**Worked example: density of states near the Fermi level and mean nearest-neighbour distance of films that contain silicon**

Using the unnamed code at the r2SCAN level, we computed the density of states near the Fermi level and mean nearest-neighbour distance of 11 films that contain silicon. The table collects these results.

```
crystal             crystal structure                    film  DOS within 0.2 eV of the Fermi level (states/eV per atom)  mean nearest-neighbour distance (Å)
BaSi2(11-20)                CdI2 type                  10.2 Å                                                       0.27                               2.7362
CoNiSiGe(010)                  Pmc2_1                   5.8 Å                                                       0.36                               2.2286
Pt2Si(10-10)                    P-62m                   5.6 Å                                                       0.37                               2.3679
TiNbSiGe(010)                      Cm                   9.1 Å                                                       0.42                               2.5639
ZrTiSi3Ge(100)                     C2                   4.4 Å                                                       0.42                               2.4860
NiPdSiGe(010)                  Pmc2_1                   5.9 Å                                                       0.49                               2.3414
Hf2Ti2PtSi6Ge(100)                  –  9 Å, Pt at the surface                                                       0.50                               2.5408
TiSi(010)                           –  9 Å, Si at the surface                                                       0.50                               2.4505
HfTiSi4(110)                     F222                   8.4 Å                                                       0.54                               2.5133
CoNiSi2(010)                   Pmc2_1                   5.7 Å                                                       0.67                               2.2048
TiSi2(001)                       Fddd                   4.3 Å                                                       0.67                               2.4684
```

In this table the density of states near the Fermi level and the mean nearest-neighbour distance show no clear relation to each other. The mean nearest-neighbour distance is largest for BaSi2(11-20), at 2.7362 Å, and smallest for CoNiSi2(010), at 2.2048 Å.